## Values of net spin moment per atom, density and mean nearest-neighbour distance across crystals that contain manganese

For 8 crystals that contain manganese, the net spin moment per atom, density and mean nearest-neighbour distance were calculated with SCAN+rVV10 using VASP and are given below. The mean atomic mass requires no calculation, as the formula determines it.

| crystal | structure | net moment per atom (μB) | density (g/cm³) | mean atomic mass (u) | mean nearest-neighbour distance (Å) |
|---|---|---|---|---|---|
| SrMnTeO6 | P312 | 0.33 | 5.07 | 40.7 | 1.970 |
| SrMnWO6 | P312 | 0.33 | 5.91 | 46.9 | 1.964 |
| SrMnSO6 | P312 | 0.33 | 4.32 | 30.1 | 1.781 |
| MnCu3 | Cu3Au type | 1.06 | 8.36 | 61.4 | 2.584 |
| MnAg3 | Cu3Au type | 1.11 | 9.47 | 94.6 | 2.863 |
| MnPt3 | Cu3Au type | 1.13 | 18.51 | 160.0 | 2.728 |
| MnAu3 | Cu3Au type | 1.16 | 16.25 | 161.5 | 2.858 |
| MnO | wurtzite | 2.50 | 4.39 | 35.5 | 2.056 |

A larger net spin moment per atom mostly goes with a larger mean nearest-neighbour distance. The trend does not hold for MnO and MnAg3. Although the net spin moment per atom of MnO is larger (2.50 μB versus 1.11 μB), its mean nearest-neighbour distance, 2.056 Å, is smaller than that of MnAg3, 2.863 Å. Along the series MnCu3 1.06 μB, MnAg3 1.11 μB, MnAu3 1.16 μB, where one element moves down its group, the net spin moment per atom rises at each step. A mean net spin moment per atom of 0.33 μB is found for the 3 crystals that contain strontium, against 1.39 μB for all others.